The table holds calculated band gaps. It covers 8 crystals that contain magnesium. The calculations used r2SCAN in VASP 6.6.1. Unlike the other columns, the mean atomic mass follows from the formula.

\begin{tabular}{lrrr}
\hline
crystal & structure & band gap (eV) & mean atomic mass (u) \\
\hline
MgH2 & rutile & 4.5 & 8.8 \\
MgO & Cm & 4.1 & 20.2 \\
MgO & Pm & 4.1 & 20.2 \\
Mg3ZnS4 & I-42m & 3.7 & 33.3 \\
Mg2Si & antifluorite & 0.5 & 25.6 \\
MgSe & CsCl type & 0.0 & 51.6 \\
Na4MgSn & F-43m & 0.0 & 39.2 \\
MgTl & CsCl type & 0.0 & 114.3 \\
\hline
\end{tabular}

The band gap and the mean atomic mass tend to move in opposite directions. A larger band gap usually comes with a lower mean atomic mass. An exception: Mg3ZnS4 has a larger band gap than Mg2Si (3.7 eV against 0.5 eV). Its mean atomic mass is higher all the same (33.3 u against 25.6 u).